Calculated mean nearest-neighbour distance and density for crystals that contain zirconium

We have now calculated the mean nearest-neighbour distance and density for 11 crystals that contain zirconium, using r2SCAN+D3(BJ)+SOC in the unnamed plane-wave code, and the results are collected in the table. Unlike the other columns, the mean atomic mass comes straight from the formula rather than from the calculations.

| crystal | mean atomic mass (u) | mean nearest-neighbour distance (Å) | density (g/cm³) |
|---|---|---|---|
| ZrHfSe4 (P-4m2) | 97.60 | 2.658 | 6.88 |
| ZrHfO4 (P-4m2) | 55.62 | 2.065 | 8.33 |
| ZrNb2CN2 (I4/mmm) | 52.84 | 2.196 | 7.76 |
| YZrN2 (R-3m) | 52.04 | 2.324 | 6.64 |
| LuZrN2 (R-3m) | 73.55 | 2.301 | 9.86 |
| Zr3Ti3SiGe2 (P-62m) | 65.62 | 2.668 | 6.17 |
| ZrHfS4 (P-4m2) | 66.33 | 2.524 | 5.42 |
| ZrHfTi2N4 (Pmm2) | 52.68 | 2.173 | 8.28 |
| LaZrN2 (R-3m) | 64.54 | 2.369 | 7.41 |
| Zr2C (R-3m) | 64.82 | 2.293 | 6.30 |
| ZrMoN2 (P-6m2) | 53.80 | 2.182 | 8.25 |

The mean nearest-neighbour distance ranges from 2.065 Å for ZrHfO4 up to 2.668 Å for Zr3Ti3SiGe2. On the whole, the density goes down as the mean nearest-neighbour distance goes up, although some crystals may not fit the trend.

A case that breaks the pattern is LuZrN2 next to ZrMoN2. Its mean nearest-neighbour distance is larger, 2.301 Å compared with 2.182 Å, and still its density is higher, 9.86 g/cm³ compared with 8.25 g/cm³. The mean nearest-neighbour distance grows steadily along ZrHfO4 2.065 Å, ZrHfS4 2.524 Å, ZrHfSe4 2.658 Å, where only one element moves down its group. LuZrN2 and Zr2C have almost the same mean nearest-neighbour distance (2.301 Å and 2.293 Å), but their density differs clearly, 9.86 g/cm³ against 6.30 g/cm³.